# Point defects in crystals that contain tungsten compared by defect formation energy, maximum shift of a host atom and outward shift of the neighbours

The defect formation energy, maximum shift of a host atom and outward shift of the neighbours listed here for 12 point defects in crystals that contain tungsten are calculated values (rev-vdW-DF2, VASP).

```
crystal,crystal structure,defect,defect formation energy (eV),max. shift of a host atom (Å),mean outward shift of neighbours (Å)
W2SeS3,P3m1,"S-on-Se antisite, cell of 24 atoms",-0.698,0.02,-0.020
W2TeSe3,C2/m,"Se vacancy (site 3 of 3), cell of 23 atoms",3.316,0.12,-0.098
NbWTeS3,P3m1,"W-on-Nb antisite, +0.8% biaxial strain in the (0001) plane, cell of 24 atoms",0.827,0.04,-0.040
WMo3Se4S4,Pm,"S vacancy (site 4 of 4), cell of 23 atoms",3.405,0.04,-0.019
WMoS4,Pmma,"S vacancy (next to 1 Mo and 2 W), cell of 23 atoms",3.371,0.05,-0.037
WMoTe3S,P3m1,"Te vacancy (site 1 of 3), +2.4% biaxial strain in the (0001) plane, cell of 23 atoms",2.719,0.25,-0.203
WMo3Te4Se4,Pm,"Te vacancy (site 2 of 4), cell of 23 atoms",2.783,0.10,-0.081
WMoTe2Se2,P3m1,"W-on-Se antisite (next to 3 W), cell of 24 atoms",5.140,0.21,-0.211
WSeS,P-6m2,"W-on-Se antisite, cell of 24 atoms",5.729,0.09,-0.091
W3MoTe4S4,P3m1,"Te vacancy (site 3 of 4), cell of 35 atoms",2.083,0.11,-0.093
TaWSe4,P-6m2,"Ta vacancy, cell of 23 atoms",3.733,0.09,0.018
W3MoSe8,P-6m2,"Se vacancy (site 1 of 4), cell of 35 atoms",3.053,0.10,-0.086
```

Crystals with a larger maximum shift of a host atom tend to have a smaller outward shift of the neighbours. An exception: the Ta vacancy in TaWSe4 has a larger maximum shift of a host atom than the W-on-Nb antisite in NbWTeS3 (0.09 Å against 0.04 Å), yet its outward shift of the neighbours is larger (0.018 Å against -0.040 Å).

All defects are neutral. Defect energies refer to exchange of atoms with the pure elements.